# Computed elastic constant C44, elastic constant C11 and density of crystals of space group P-4m2

Here we have 19 crystals of space group P-4m2. Their elastic constant C44, elastic constant C11 and density were computed with PET-OMAD-S, using UPET 0.3.1.

```
crystal       C44 (GPa)  C11 (GPa)  density (g/cm³)
GeSn2Pb4C         17.81       51.6             7.73
Ca6As2Br3Cl3      18.29       91.8             3.18
Ge6SnPb5          19.83       63.1             7.07
In3AgAs2Se2       26.35       84.6             5.67
In6BiSb5          28.01       77.6             5.94
CuInS2            32.28      118.3             4.85
SiPb2C            34.08      104.3             8.00
AlIn3As4          34.81       95.5             5.20
TiNbAl4CuRu       35.32      165.4             5.81
GaInAsP           42.02      116.0             5.02
InBSb2            42.13       84.0             6.08
Si7Sn             47.94      140.9             3.03
GaBSb2            48.00      125.2             5.92
Al4AsP3           53.28      141.9             2.72
Zr2Al3Ga3         60.44      149.0             5.88
TaNbC2            77.81      317.8             8.95
NbAl2W5           93.98      445.9            14.30
La2Pd3Pt3        134.97      205.6            13.83
B2AsN            167.86      327.8             4.83
```

Knowing the elastic constant C44 of a crystal here tells you little about its density. A mean density of 9.69 g/cm³ holds for the 3 crystals that contain niobium, while the rest average 5.93 g/cm³.